Crystals that contain tin, isotopically pure lattice thermal conductivity at 300 K, band gap, volume per atom and minimum optical phonon frequency

The table gives isotopically pure lattice thermal conductivity at 300 K, band gap, volume per atom and minimum optical phonon frequency for 20 crystals that contain tin, calculated with PBEsol in the unnamed plane-wave code.

```
crystal     structure  lattice thermal conductivity at 300 K, single isotopes (W/(m K))  band gap (eV)  volume per atom (Å³)  min. optical phonon at Γ (cm⁻¹)
MgAg2SnSe4      I-42m                                                                 1            0.0                 26.75                             30.2
SnPb6Te7         R-3m                                                                 2            0.5                 33.09                             24.7
SnPb3Te4         C2/m                                                                 2            0.4                 32.85                             38.3
Cu2HgSnS4       I-42m                                                                 3            0.0                 20.82                             45.1
Ge5Sn3            R3m                                                                 6            0.0                 27.25                             30.7
Ba2TiSnO6       Fm-3m                                                                 7            3.0                 13.23                            120.2
Cu2SnTe3         Imm2                                                                 8            0.0                 27.96                             45.4
Cd2SnO4          Imma                                                                 8            0.3                 13.95                             58.0
Cu2SnS3          Imm2                                                                 9            0.0                 19.53                             65.2
Si5Sn2Pb         Cmm2                                                                11            0.0                 25.36                             31.5
Cu2ZnSnS4       P-42m                                                                14            0.0                 19.41                             68.7
Ge3Sn           P-3m1                                                                19            0.0                 25.67                             36.0
Ge3SnO8          Immm                                                                21            1.2                 10.12                            122.7
HfSn3O8          C2/m                                                                23            1.9                 12.28                             89.9
Si3SnO8          Cmmm                                                                24            3.4                  8.87                            175.6
SiGeSn           C2/m                                                                24            0.0                 25.27                             52.5
HfSn3O8          Cmmm                                                                25            1.9                 12.28                             93.8
GeSn3O8          Cmmm                                                                26            0.9                 11.46                            108.8
Ge5SnN8          R-3m                                                                33            1.3                 10.51                            121.2
Si7Sn             R3m                                                                39            0.0                 21.60                             58.5
```

Crystals with a higher minimum optical phonon frequency mostly have a higher isotopically pure lattice thermal conductivity at 300 K as well. Ba2TiSnO6 and SiGeSn go against this tendency. The minimum optical phonon frequency of Ba2TiSnO6 is 120.2 cm⁻¹ and that of SiGeSn is 52.5 cm⁻¹, but the isotopically pure lattice thermal conductivity at 300 K of Ba2TiSnO6, 7 W/(m K), is lower than that of SiGeSn, 24 W/(m K). Mean isotopically pure lattice thermal conductivity at 300 K: 4 W/(m K) for the 3 crystals that contain tellurium, 17 W/(m K) for the others.